### Crystals that contain gallium: band gaps

The table holds calculated band gaps for 12 crystals that contain gallium. The method was PBE0, and the program was VASP. The structures used here come from an earlier relaxation with PBE. Note the mean atomic mass column. It is taken from the formula, not from the calculations.

| crystal | structure | mean atomic mass (u) | band gap (eV) |
|---|---|---|---|
| Ga3InAs4 | P-43m | 78 | 1.21 |
| AlGaInAs3 | P3m1 | 73 | 1.31 |
| GaInP2 | Cm | 62 | 2.33 |
| Ga2InP3 | P3m1 | 58 | 2.35 |
| AlGaInP3 | P3m1 | 51 | 2.36 |
| Al5GaAs6 | Pmm2 | 55 | 2.83 |
| GaCuO2 | P6_3/mmc | 41 | 2.92 |
| ScAlGaN3 | P3m1 | 31 | 3.30 |
| ScGaN2 | R-3m | 36 | 3.40 |
| AlGaCu2O4 | C2/m | 36 | 3.49 |
| La2AlGaO6 | R-3 | 47 | 6.73 |
| Sc2AlGaO6 | R3 | 28 | 6.95 |

Sc2AlGaO6 has the largest band gap in the table, 6.95 eV. The smallest band gap belongs to Ga3InAs4, with 1.21 eV. As a rule, the band gap is smaller in the crystals whose mean atomic mass is higher. The rule is not strict. Not every pair follows the trend. Take La2AlGaO6 and ScAlGaN3, with a mean atomic mass of 47 u and 31 u. The band gap values are 6.73 eV and 3.30 eV. So the band gap of La2AlGaO6 is larger, against the trend. Now group the crystals. Those that contain oxygen number 4. Their band gap averages 5.02 eV, against 2.39 eV for the others.